Listed below are mean nearest-neighbour distance and density of states near the Fermi level of 7 films that contain nickel. All values were calculated with PBE using VASP.

```
crystal	crystal structure	film	mean nearest-neighbour distance (Å)	DOS within 0.2 eV of the Fermi level (states/eV per atom)
CoNi3Si3Sn(100)	–	8 Å, Sn at the surface	2.307	0.4
NiCu4(001)	C2/m	5.4 Å	2.472	0.5
CoNiSiGe(010)	P2_1/m	8.1 Å	2.261	0.6
MnFeNi2(110)	Pmmm	6.3 Å	2.453	0.9
NiCu3Pt(001)	–	13 Å, Ni at the surface	2.515	1.0
NiPdPt2(110)	Pmmm	8.9 Å	2.666	1.7
NiRu(10-10)	R-3m	3.8 Å	2.475	2.1
```

NiRu(10-10) has the highest density of states near the Fermi level in the table, 2.1 states/eV per atom. The lowest belongs to CoNi3Si3Sn(100), with 0.4 states/eV per atom. A higher density of states near the Fermi level tends to go with a larger mean nearest-neighbour distance, though not without exceptions. CoNiSiGe(010) and CoNi3Si3Sn(100) go against this tendency. The density of states near the Fermi level of CoNiSiGe(010) is 0.6 states/eV per atom and that of CoNi3Si3Sn(100) is 0.4 states/eV per atom, but the mean nearest-neighbour distance of CoNiSiGe(010), 2.261 Å, is smaller than that of CoNi3Si3Sn(100), 2.307 Å.